The change in volume per atom, distance to the site's neighbours and density of states near the Fermi level of arsenic-doped crystals that contain carbon from calculation

We calculated the change in volume per atom, distance to the site's neighbours and density of states near the Fermi level of 8 arsenic-doped crystals that contain carbon with PBE in VASP 6.6.1 and list the results below.

<table>
<tr><th>crystal</th><th>crystal structure</th><th>defect</th><th>change in volume (%)</th><th>mean distance to neighbours (Å)</th><th>DOS within 0.4 eV of the Fermi level (states/eV per atom)</th></tr>
<tr><td>Si3Ge2Sn2C3</td><td>P3m1</td><td>As-doped, cell of 30 atoms</td><td>−0.875</td><td>2.10</td><td>0.194</td></tr>
<tr><td>WSi2C3</td><td>P3m1</td><td>As-doped, cell of 48 atoms</td><td>2.775</td><td>2.21</td><td>0.297</td></tr>
<tr><td>NbSiC2</td><td>P3m1</td><td>As-doped, cell of 32 atoms</td><td>4.087</td><td>2.28</td><td>0.311</td></tr>
<tr><td>Si2GeC</td><td>R3m</td><td>As-doped, cell of 28 atoms</td><td>0.580</td><td>2.34</td><td>0.226</td></tr>
<tr><td>Ti2CN</td><td>I4_1/amd</td><td>As-doped, cell of 32 atoms</td><td>4.860</td><td>2.35</td><td>0.327</td></tr>
<tr><td>Si5C</td><td>P3m1</td><td>As-doped, cell of 24 atoms</td><td>0.121</td><td>2.38</td><td>0.155</td></tr>
<tr><td>TaSiC2</td><td>P3m1</td><td>As-doped, cell of 36 atoms</td><td>2.804</td><td>2.43</td><td>0.367</td></tr>
<tr><td>Si7C</td><td>R3</td><td>As-doped, cell of 32 atoms</td><td>3.444</td><td>2.46</td><td>0.200</td></tr>
</table>

At the top of the density of states near the Fermi level scale stands As-doped TaSiC2 with 0.367 states/eV per atom, at the bottom As-doped Si5C with 0.155 states/eV per atom. Crystals with a higher density of states near the Fermi level tend to have a larger change in volume per atom as well.

Compared with As-doped Si7C, As-doped WSi2C3 has a higher density of states near the Fermi level (0.297 states/eV per atom against 0.200 states/eV per atom) but a smaller change in volume per atom (2.775 % against 3.444 %), contrary to the trend. As-doped TaSiC2 and As-doped NbSiC2 also break the trend: the density of states near the Fermi level of As-doped TaSiC2 is higher, at 0.367 states/eV per atom compared with 0.311 states/eV per atom, yet its change in volume per atom is smaller, at 2.804 % compared with 4.087 %.